# Calculated ionisation energy, minimum direct gap and electron affinity of films with (110) faces

The table below lists the ionisation energy, minimum direct gap and electron affinity of 16 films with (110) faces, all calculated with HSE06@PBE in GPAW 26.7.0. We took structures that had already been relaxed with PBEsol.

```
crystal,crystal structure,film,ionisation energy (eV),minimum direct gap (eV),electron affinity (eV)
Lu2Si2O7(110),C2/m,10.6 Å,8.037,5.93,2.1
NaCl(110),rock salt,11.9 Å,7.297,5.66,1.6
ZrO2(110),–,"7 Å, Zr at the surface",7.115,5.21,1.9
NaBr(110),rock salt,16.7 Å,6.819,4.82,2.0
Cs2RbI3(110),I4/mmm,3.8 Å,6.046,4.72,1.3
MgZnO2(110),–,"8 Å, Zn at the surface",5.873,4.27,2.9
MgSiN2(110),I-42d,11.4 Å,6.240,4.18,2.2
MgO(110),–,"7 Å, Mg at the surface",5.932,3.51,2.4
BaO(110),rock salt,7.8 Å,3.839,3.06,1.0
SnO2(110),rutile,6.8 Å,9.114,2.67,6.5
AlP(110),zinc blende,15.5 Å,6.202,2.42,4.3
GaP(110),zinc blende,15.4 Å,5.737,2.41,4.0
InP(110),zinc blende,8.3 Å,5.617,1.97,3.6
SnS(110),Pnma,3.8 Å,5.522,1.61,4.0
Si(110),diamond,"11.5 Å, H-capped",5.029,1.59,3.4
K3Sb(110),Fm-3m,5.9 Å,2.461,0.58,1.9
```

- Lu2Si2O7(110) stands out with the largest minimum direct gap in the table (5.93 eV), and K3Sb(110) has the smallest minimum direct gap (0.58 eV).
- Sorting the table by minimum direct gap shows that the ionisation energy mostly increases along with it, in the sense that a larger minimum direct gap tends to go with a higher ionisation energy.
- Not every crystal fits, though. Cs2RbI3(110) has a minimum direct gap of 4.72 eV against 2.67 eV for SnO2(110), but its ionisation energy, at 6.046 eV, is lower than the 9.114 eV of SnO2(110).
- MgZnO2(110) and AlP(110) break the pattern as well: MgZnO2(110) has the larger minimum direct gap (4.27 eV against 2.42 eV), yet its ionisation energy is lower than that of AlP(110) (5.873 eV against 6.202 eV).
- Splitting the table helps here: crystals that contain phosphorus (3 of them) average 2.27 eV in minimum direct gap, the remaining ones 3.68 eV.